### Computed mean nearest-neighbour distance, product of resistivity and mean free path and Drude plasma energy, crystals that contain molybdenum

This table holds the mean nearest-neighbour distance, product of resistivity and mean free path and Drude plasma energy of 6 crystals that contain molybdenum, calculated with PBEsol in VASP.

```
crystal	structure	mean nearest-neighbour distance (Å)	resistivity × mean free path (×10⁻¹⁶ Ω m²)	Drude plasma energy (eV)
NbWMo2	P4/mmm	2.743	7.431	7.80
TaMo3	Immm	2.722	8.280	7.33
NiMo	WC type	2.619	5.594	6.95
TiCu2Mo	Pmmm	2.583	6.137	6.18
AlCo2Mo	Heusler	2.518	8.493	4.23
TaMoCN	Pmm2	2.184	40.307	2.39
```

Of all entries, NbWMo2 comes out with the largest mean nearest-neighbour distance (2.743 Å). The smallest mean nearest-neighbour distance is that of TaMoCN, at 2.184 Å. Sorted by Drude plasma energy, the crystals stand in exactly the same order as sorted by mean nearest-neighbour distance, with no exception.